The table lists density, effective hole mass, minimum direct gap and effective electron mass for 6 crystals that contain germanium, calculated with r2SCAN in the unnamed plane-wave code.

\begin{tabular}{lrrrr}
\hline
crystal & density (g/cm³) & hole mass (mₑ) & minimum direct gap (eV) & electron mass (mₑ) \\
\hline
MgGeAsP (I2\_12\_12\_1) & 3.61 & 0.26 & 1.65 & 0.401 \\
Cs2Ag2SiGeO6 (C2) & 5.26 & 1.23 & 2.07 & 0.426 \\
TiMnIrGe (F-43m) & 11.48 & 0.34 & 0.84 & 0.547 \\
Si2Ge3Sn (I-4m2) & 4.61 & 0.11 & 0.44 & 0.217 \\
Zr3GeO8 (Pmmm) & 6.23 & 1.05 & 1.60 & 1.000 \\
Si3Ge3N8 (R-3m) & 5.42 & 0.65 & 2.27 & 0.327 \\
\hline
\end{tabular}

The highest density belongs to TiMnIrGe (11.48 g/cm³), the lowest to MgGeAsP (3.61 g/cm³). The effective electron mass and the density tend to rise together: a larger effective electron mass mostly comes with a higher density. The trend fails for MgGeAsP against Si2Ge3Sn. Effective electron mass: 0.401 mₑ and 0.217 mₑ. Density: 3.61 g/cm³ and 4.61 g/cm³. So MgGeAsP has the larger effective electron mass, yet its density is lower.